# Crystals that contain lead compared by volume per atom and Fermi velocity

The following table brings together 7 crystals that contain lead, with volume per atom and Fermi velocity for each, as calculated with revPBE in the program SIESTA.

| crystal | volume per atom (Å³) | mean Fermi velocity (×10⁵ m/s) |
|---|---|---|
| SiPb (rock salt) | 26.101 | 13.1 |
| Zn2PbBi (Pm) | 25.095 | 9.4 |
| Zn2PbSb (Pm) | 23.950 | 9.3 |
| Zn2SnPb (Pm) | 23.689 | 10.9 |
| Zn2CdPb (F-43m) | 22.880 | 9.6 |
| Zn2PbAs (Pm) | 22.623 | 8.2 |
| Ni2AuPb (Heusler) | 15.844 | 4.7 |

In most cases, the crystals with the higher Fermi velocity are also the ones with the larger volume per atom. Zn2SnPb and Zn2PbBi go against the tendency: Zn2SnPb has the higher Fermi velocity of the two (10.9 ×10⁵ m/s against 9.4 ×10⁵ m/s), while its volume per atom is smaller (23.689 Å³ against 25.095 Å³). The series Zn2PbAs 8.2 ×10⁵ m/s, Zn2PbSb 9.3 ×10⁵ m/s, Zn2PbBi 9.4 ×10⁵ m/s shows how the Fermi velocity increases step by step as one element is swapped for its heavier group neighbours. Because revPBE usually overestimates volumes slightly, the densities it gives are slightly lower than measured.